For 10 crystals that contain magnesium, density of states near the Fermi level, Fermi velocity and volume per atom were computed. The method was MS2, and the program was VASP. The table shows the results. The mean atomic mass follows directly from the formula. It was not calculated. Some of these crystals exist only on paper. Calculations of this kind cannot tell which ones can be made.

| crystal | DOS within 0.2 eV of the Fermi level (states/eV per atom) | mean atomic mass (u) | mean Fermi velocity (×10⁵ m/s) | volume per atom (Å³) |
|---|---|---|---|---|
| RbNdMgHg (F-43m) | 2.177 | 114 | 1.7 | 34.32 |
| KNdMgHg (F-43m) | 2.156 | 102 | 1.7 | 31.98 |
| LiNdMgHg (F-43m) | 2.085 | 94 | 1.3 | 24.14 |
| NaNdMgHg (F-43m) | 2.023 | 98 | 1.5 | 26.69 |
| MgHf (WC type) | 0.641 | 101 | 3.8 | 21.17 |
| Li2MgHg (Heusler) | 0.324 | 60 | 10.2 | 17.30 |
| Li2MgIn (Heusler) | 0.301 | 38 | 10.1 | 18.39 |
| Li2MgPb (Heusler) | 0.251 | 61 | 8.7 | 19.35 |
| Li2MgSn (Heusler) | 0.223 | 39 | 8.2 | 18.19 |
| MgB2 (P6/mmm) | 0.219 | 15 | 8.3 | 9.47 |

Li2MgHg has the highest Fermi velocity in the table, 10.2 ×10⁵ m/s. The lowest Fermi velocity belongs to LiNdMgHg, with 1.3 ×10⁵ m/s. Sorted by volume per atom, the crystals show a mostly falling Fermi velocity. A crystal with a larger volume per atom usually has a lower Fermi velocity.

RbNdMgHg does not follow this. Its volume per atom is larger than that of LiNdMgHg, 34.32 Å³ against 24.14 Å³. Yet its Fermi velocity is higher: 1.7 ×10⁵ m/s against 1.3 ×10⁵ m/s. Li2MgIn and MgB2 form a further exception. Li2MgIn has the larger volume per atom (18.39 Å³, with 9.47 Å³ for MgB2). Its Fermi velocity is nevertheless higher (10.1 ×10⁵ m/s, with 8.3 ×10⁵ m/s for MgB2). Split the table by whether the crystals contain neodymium. The 4 that do have a mean Fermi velocity of 1.6 ×10⁵ m/s. The others have a mean of 8.2 ×10⁵ m/s.